## Calculated density of states near the Fermi level, net spin moment per atom and work function of films that contain iron

The table lists density of states near the Fermi level, net spin moment per atom and work function for 8 films that contain iron. All values were calculated with PBEsol in GPAW.

```
crystal          crystal structure                    film  DOS within 0.2 eV of the Fermi level (states/eV per atom)  net moment per atom (μB)  work function (eV)
CrFeSi2(001)                  P2_1                  13.5 Å                                                        0.8                      0.29                4.72
FeNiB(010)                    Ima2                  10.0 Å                                                        0.8                      0.78                4.05
Fe3Ni2Pt3(111)                   –  8 Å, Pt at the surface                                                        0.9                      1.29                5.35
Fe3Co2Ni5(110)                   –  9 Å, Co at the surface                                                        1.0                      1.49                4.73
FeNi(110)                   P4/mmm                   6.9 Å                                                        1.2                      1.66                4.66
FeCoNi(110)                   I4mm                   8.7 Å                                                        1.1                      1.68                4.75
Fe2Co2NiPt(010)               Amm2                   5.5 Å                                                        1.1                      1.78                4.90
Fe4Ni(110)                    I4/m                   4.4 Å                                                        1.2                      2.43                4.17
```

Crystals with a larger net spin moment per atom mostly have a higher density of states near the Fermi level as well. Compare Fe2Co2NiPt(010) and FeNi(110). For Fe2Co2NiPt(010), the net spin moment per atom is 1.78 μB, for FeNi(110) it is 1.66 μB. So the net spin moment per atom of Fe2Co2NiPt(010) is larger. But the density of states near the Fermi level of Fe2Co2NiPt(010), 1.1 states/eV per atom, is lower than that of FeNi(110), 1.2 states/eV per atom.